The table below collects the distance to the site's neighbours and maximum gap near the Fermi level of 11 point defects in crystals that contain gallium, all of which were calculated with PBE in VASP 6.6.1.

```
crystal,crystal structure,defect,mean distance to neighbours (Å),max. gap near the Fermi level (eV)
AlGa5N6,P3m1,"C-doped, cell of 36 atoms",1.9727,1.79
Al2GaInN4,P-42m,12.5% Zn,2.0620,1.55
AlGaB4N6,P3m1,"Pb-doped, cell of 48 atoms",2.0956,1.03
GaAl3N4,Pmc2_1,"In-doped, cell of 32 atoms",2.1147,2.93
GaN,wurtzite,"P-doped, cell of 36 atoms",2.2283,1.31
Ga3AlN4,P3m1,"As-doped, cell of 32 atoms",2.2527,0.63
GaBP2,R3m,"25% Zn, +1.6% biaxial strain in the (0001) plane",2.2900,0.36
Al2GaInP4,Cm,12.5% Si,2.3212,1.22
Ga8AsP7,F-43m,14.3% Si,2.3951,0.99
AlGa3P4,P-4m2,"Sb-doped, cell of 32 atoms",2.5802,1.26
Al2GaSb3,P3m1,5.56% Zn,2.6537,0.34
```

Looking across the table, the maximum gap near the Fermi level is mostly smaller where the distance to the site's neighbours is larger, even if this does not hold for every pair of crystals. Sb-doped AlGa3P4 runs against this tendency: its distance to the site's neighbours of 2.5802 Å is larger than that of As-doped Ga3AlN4 (2.2527 Å), yet its maximum gap near the Fermi level, 1.26 eV, is larger than the 0.63 eV found for As-doped Ga3AlN4. A close match in distance to the site's neighbours does not guarantee a similar maximum gap near the Fermi level: Pb-doped AlGaB4N6 and In-doped GaAl3N4, with 2.0956 Å and 2.1147 Å, have a maximum gap near the Fermi level of 1.03 eV and 2.93 eV respectively. For the 6 crystals that contain nitrogen, the distance to the site's neighbours averages 2.1210 Å, whereas for the remaining crystals it averages 2.4480 Å.